### Calculated elastic constant C33, shear modulus, longitudinal speed of sound and elastic constant C12 for crystals of space group R-3m

The table below lists the elastic constant C33, shear modulus, longitudinal speed of sound and elastic constant C12 of 13 crystals of space group R-3m. All values were calculated with PET-MAD-S 1.6 in UPET.

| crystal | C33 (GPa) | shear modulus (GPa) | longitudinal speed of sound (km/s) | C12 (GPa) |
|---|---|---|---|---|
| Zr2Ti2CN3 | 436 | 162.7 | 8.640 | 143.2 |
| Ta2Nb3C5 | 345 | 126.8 | 6.263 | 130.2 |
| Ta2GeC | 253 | 65.6 | 4.404 | 126.2 |
| ZrHf4N5 | 345 | 130.7 | 5.670 | 120.1 |
| YIn4N5 | 341 | 99.4 | 6.261 | 113.3 |
| Ga2CS | 309 | 83.2 | 6.657 | 81.7 |
| ZnCdC2N4 | 326 | 30.0 | 5.704 | 77.7 |
| Tl2CS | 146 | 32.9 | 3.602 | 59.7 |
| In2CS | 209 | 57.8 | 5.182 | 56.8 |
| InCuSn | 84 | 20.5 | 3.434 | 47.3 |
| Ge2Sn2Se3S | 84 | 31.0 | 4.162 | 28.9 |
| SrZrSb2 | 80 | 30.7 | 4.021 | 23.1 |
| MoSn3S8 | 104 | 25.2 | 4.224 | 22.4 |

- The highest shear modulus in the table belongs to Zr2Ti2CN3 (162.7 GPa). The lowest shear modulus belongs to InCuSn (20.5 GPa).
- As a rule, crystals with a higher shear modulus also have a higher elastic constant C12, though the tendency is not strict.
- YIn4N5 and Ta2GeC show an exception. The shear modulus is higher for YIn4N5 (99.4 GPa, against 65.6 GPa for Ta2GeC), yet the elastic constant C12 of YIn4N5 is lower: 113.3 GPa against 126.2 GPa.
- Of the crystals listed, 3 contain tin. Their mean shear modulus is 25.6 GPa, while that of the others is 82.0 GPa.
- The values Ga2CS 83.2 GPa, In2CS 57.8 GPa, Tl2CS 32.9 GPa show the shear modulus decreasing steadily as one element is replaced by the next heavier member of its group.